This table gives 12 films with (110) faces and their ionisation energy and minimum direct gap. All values come from LAK calculations run in VASP. Before the calculations, all structures were relaxed with r2SCAN.

| crystal | crystal structure | film | ionisation energy (eV) | minimum direct gap (eV) |
|---|---|---|---|---|
| TiCoBi(110) | half-Heusler | 4.2 Å | 4.136 | 0.56 |
| InSb(110) | zinc blende | 6.9 Å | 4.747 | 1.03 |
| InAs(110) | zinc blende | 10.7 Å | 5.165 | 1.14 |
| SrSe(110) | rock salt | 6.6 Å | 3.983 | 1.47 |
| InAgSe2(110) | I-42d | 8.6 Å | 5.923 | 1.60 |
| Li4HN(110) | I4_1/a | 8.5 Å | 3.576 | 2.07 |
| CaC2(110) | I4/mmm | 13.5 Å | 5.244 | 2.18 |
| ZnTe(110) | zinc blende | 17.1 Å | 5.353 | 2.21 |
| SrCaTe2(110) | P4/mmm | 19.4 Å | 4.792 | 2.28 |
| TiO2(110) | I4_1/amd | 6.7 Å | 6.880 | 2.71 |
| AlN(110) | zinc blende | 9.3 Å | 5.869 | 3.50 |
| TaAlO4(110) | I4_1md | 9.2 Å | 8.371 | 3.75 |

The minimum direct gap ranges from 0.56 eV for TiCoBi(110) to 3.75 eV for TaAlO4(110). The ionisation energy and the minimum direct gap tend to rise together. A higher ionisation energy usually goes with a larger minimum direct gap. The tendency does not hold for InAgSe2(110) and SrCaTe2(110). The ionisation energy of InAgSe2(110) is higher: 5.923 eV against 4.792 eV. But its minimum direct gap is smaller: 1.60 eV against 2.28 eV. The 3 crystals that contain indium have a mean minimum direct gap of 1.26 eV. The others have a mean of 2.30 eV. InAgSe2(110) and AlN(110) show how the minimum direct gap can differ at a similar ionisation energy. The ionisation energy is 5.923 eV and 5.869 eV. The minimum direct gap is 1.60 eV and 3.50 eV.